The lattice parameter a and density given here for 8 crystals of space group P3m1 were obtained by calculation, with PBE+D3(BJ) as the method and GPAW 26.7.0 as the code.

| crystal | a (Å) | density (g/cm³) |
|---|---|---|
| AlGaInSb3 | 4.4290 | 5.18 |
| GaInTe2 | 4.1790 | 5.64 |
| Sb6TeSe5 | 4.1149 | 6.35 |
| GaAlP2 | 3.8598 | 3.21 |
| Zr3TiTe4Se4 | 3.7474 | 6.28 |
| NbAsI | 3.5691 | 7.08 |
| ReW2SnS8 | 3.2795 | 6.96 |
| Re2Te2SeS | 3.2606 | 10.08 |

In general, a larger lattice parameter a goes along with a lower density in these crystals, with some exceptions. A counterexample appears with GaInTe2 and GaAlP2: with 4.1790 Å against 3.8598 Å, GaInTe2 has the larger lattice parameter a, and still its density is higher, at 5.64 g/cm³ compared with 3.21 g/cm³.